Each row of the table is one of 9 films that contain gallium, and the columns give the electron affinity, ionisation energy and band gap. These values were obtained by calculation with PBE in GPAW. Before these calculations, the crystal structures had been relaxed with a different method, PBEsol.

```
crystal            crystal structure                     film  electron affinity (eV)  ionisation energy (eV)  band gap (eV)
AlGa3Sb4(010)                     Cm                   10.8 Å                     4.1                   4.572          0.513
GaInSb2(100)                  Pmn2_1                    8.9 Å                     3.8                   4.768          0.997
Al4GaSb5(100)                   Imm2                    4.4 Å                     3.5                   4.868          1.383
AlGaSbP(11-20)                   R3m                    8.2 Å                     4.1                   5.016          0.888
AlGa4InAs2P4(010)                 Cm                   17.8 Å                     4.3                   5.093          0.833
Ga2AsP(11-20)                   P3m1                    9.8 Å                     3.8                   5.245          1.397
GaN(10-10)                         –  14 Å, Ga at the surface                     4.0                   5.734          1.754
YGaO3(001)                      C2/m                   18.1 Å                     4.9                   6.643          1.731
GaHO2(010)                      Pnma                    4.5 Å                     5.6                   8.413          2.839
```

A crystal with a higher ionisation energy will, more often than not, also have a larger band gap. The trend breaks for AlGa4InAs2P4(010) and GaInSb2(100): AlGa4InAs2P4(010) has a higher ionisation energy (5.093 eV, against 4.768 eV for GaInSb2(100)), but the band gap of AlGa4InAs2P4(010) is smaller, at 0.833 eV against 0.997 eV.